The following table contains the minimum direct gap, density, lattice parameter c and volume per atom of 6 crystals of space group I4/mcm that contain tellurium. These values were obtained by calculation with PBE, run in GPAW.

```
crystal,minimum direct gap (eV),density (g/cm³),c (Å),volume per atom (Å³)
LiInTe2,0.603,5.3,7.1472,29.72
NaInTe2,0.770,5.1,7.2550,32.01
InTlTe2,0.702,6.9,7.2887,34.34
KInTe2,1.204,4.7,7.4259,35.90
CdPbTe2,0.408,7.8,7.4654,30.64
RbInTe2,1.366,4.9,7.5161,38.41
```

The lattice parameter c ranged from 7.1472 Å for LiInTe2 to 7.5161 Å for RbInTe2. A larger lattice parameter c was usually found in the crystals whose volume per atom was larger. This tendency did not hold for InTlTe2 and CdPbTe2. Although InTlTe2 had the larger volume per atom (34.34 Å³ against 30.64 Å³), its lattice parameter c of 7.2887 Å was smaller than the 7.4654 Å of CdPbTe2. The lattice parameter c increased steadily along the series LiInTe2 7.1472 Å, NaInTe2 7.2550 Å, KInTe2 7.4259 Å, RbInTe2 7.5161 Å, in which a single element was replaced by the one below it in the same group. As is usual for PBE, the volumes were expected to be slightly too large and the densities therefore slightly too low.